**Maximum zone-centre phonon frequency without LO shift, longitudinal speed of sound and elastic constant C12 of crystals that contain iron**

We look at 11 crystals that contain iron. The table gives their maximum zone-centre phonon frequency without LO shift, longitudinal speed of sound and elastic constant C12. The values were calculated in SevenNet with SevenNet-l3i5.

| crystal | structure | max. phonon at Γ, no LO shift (cm⁻¹) | longitudinal speed of sound (km/s) | C12 (GPa) |
|---|---|---|---|---|
| Fe2RuSn | F-43m | 208 | 4.60 | 173.37 |
| FeNiPt2 | P-6m2 | 227 | 4.96 | 313.00 |
| V6FePt | Pm-3 | 254 | 5.74 | 182.21 |
| FeRhGe | P-62m | 268 | 5.10 | 154.19 |
| ZnAlFe2Co4 | P4/nmm | 320 | 5.56 | 74.43 |
| Fe6SiSn | R-3m | 341 | 5.19 | 129.42 |
| FeNiIr2 | P-6m2 | 401 | 5.24 | 284.33 |
| Ti2FeS4 | spinel | 411 | 5.64 | 91.12 |
| Fe5Co4Pt | P4/mmm | 428 | 5.53 | 139.30 |
| GaInFeO4 | R3m | 576 | 5.61 | 106.72 |
| CrFeB2 | I4_1md | 757 | 7.97 | 231.70 |

Sort the crystals by longitudinal speed of sound. The maximum zone-centre phonon frequency without LO shift then mostly grows as well. So a higher longitudinal speed of sound tends to mean a higher maximum zone-centre phonon frequency without LO shift. Not every pair follows the trend. Take V6FePt and FeNiIr2, with a longitudinal speed of sound of 5.74 km/s and 5.24 km/s. The maximum zone-centre phonon frequency without LO shift values are 254 cm⁻¹ and 401 cm⁻¹. So the maximum zone-centre phonon frequency without LO shift of V6FePt is lower, against the trend. The longitudinal speed of sound ranges from 4.60 km/s for Fe2RuSn to 7.97 km/s for CrFeB2.